Below are 16 crystals of three elements with their net spin moments per atom. The values come from LDA calculations run in SIESTA. The crystal structures were relaxed beforehand with PBEsol. Unlike the other columns, the mean atomic mass needs no calculation. The formula fixes it.

<table>
<tr><th>crystal</th><th>structure</th><th>mean atomic mass (u)</th><th>net moment per atom (μB)</th></tr>
<tr><td>Fe6Ge2B</td><td>P-62m</td><td>54.57</td><td>1.38</td></tr>
<tr><td>Ta4VN5</td><td>I4/m</td><td>84.48</td><td>0.13</td></tr>
<tr><td>NbCrS4</td><td>Cmmm</td><td>45.52</td><td>0.38</td></tr>
<tr><td>Fe2Ni9Pt</td><td>Cmmm</td><td>69.58</td><td>0.93</td></tr>
<tr><td>HfVO4</td><td>Cmmm</td><td>48.90</td><td>0.17</td></tr>
<tr><td>FeNiB2</td><td>P2/c</td><td>34.04</td><td>0.06</td></tr>
<tr><td>NbVO4</td><td>P-42_1m</td><td>34.64</td><td>0.33</td></tr>
<tr><td>Zn3CoO4</td><td>Pm</td><td>39.88</td><td>0.00</td></tr>
<tr><td>Mn3PtN</td><td>R-3m</td><td>74.78</td><td>0.00</td></tr>
<tr><td>Fe2NiPt</td><td>Cmmm</td><td>91.37</td><td>1.58</td></tr>
<tr><td>CrPtO2</td><td>C2/m</td><td>69.77</td><td>0.00</td></tr>
<tr><td>RbCuBr3</td><td>Pbcn</td><td>77.75</td><td>0.00</td></tr>
<tr><td>ZrVS4</td><td>Pc</td><td>45.07</td><td>0.17</td></tr>
<tr><td>AlCoRu</td><td>Cmcm</td><td>62.33</td><td>0.54</td></tr>
<tr><td>MnCN2</td><td>P-6m2</td><td>23.74</td><td>0.00</td></tr>
<tr><td>MnCoNi2</td><td>Pmmm</td><td>57.81</td><td>0.00</td></tr>
</table>

Splitting the table helps here. The 4 crystals that contain iron have a mean net spin moment per atom of 0.99 μB, the others one of 0.14 μB. Sorted by net spin moment per atom, the crystals show no orderly pattern in their mean atomic masses.